### Computed change in volume per atom, density of states near the Fermi level, distance to the site's neighbours and substitution energy of arsenic-doped crystals that contain silicon

The table lists 9 arsenic-doped crystals that contain silicon. For each one it gives the change in volume per atom, density of states near the Fermi level, distance to the site's neighbours and substitution energy. All values were calculated with PBEsol in VASP 6.6.1.

```
crystal   crystal structure                                                                defect  change in volume (%)  DOS within 0.4 eV of the Fermi level (states/eV per atom)  mean distance to neighbours (Å)  substitution energy (eV)
Zr2Si                I4/mcm                                            As-doped, cell of 24 atoms                  0.16                                                      0.533                            2.789                    -0.623
LaCu2Si2             I4/mmm                                            As-doped, cell of 25 atoms                  0.58                                                      0.242                            2.510                    -0.291
BaSrSi4                P2/m                                            As-doped, cell of 24 atoms                  0.62                                                      0.315                            2.507                    -0.014
LaIrSi3                I4mm                                            As-doped, cell of 25 atoms                  0.87                                                      0.321                            2.655                     0.019
CoNi2Si6              P-3m1                                            As-doped, cell of 36 atoms                  1.23                                                      0.234                            2.566                     1.121
Pd2Si          antifluorite                                            As-doped, cell of 24 atoms                  1.24                                                      0.505                            2.505                     1.133
WSi2                 I4/mmm                                            As-doped, cell of 27 atoms                  0.91                                                      0.166                            2.646                     1.320
Pt2Si                I4/mmm                                            As-doped, cell of 24 atoms                  1.45                                                      0.267                            2.530                     2.030
WSiC2                  P3m1  As-doped, −0.5% biaxial strain in the (0001) plane, cell of 32 atoms                  1.86                                                      0.321                            2.252                     2.243
```

There is a clear trend. A larger change in volume per atom tends to come with a higher substitution energy. A few crystals may break it. The tendency does not hold for As-doped CoNi2Si6 and As-doped WSi2. With 1.23 % against 0.91 %, As-doped CoNi2Si6 has the larger change in volume per atom, but with 1.121 eV against 1.320 eV, its substitution energy is lower. These are neutral defects. The energies count atoms as coming from, or going to, the pure elements.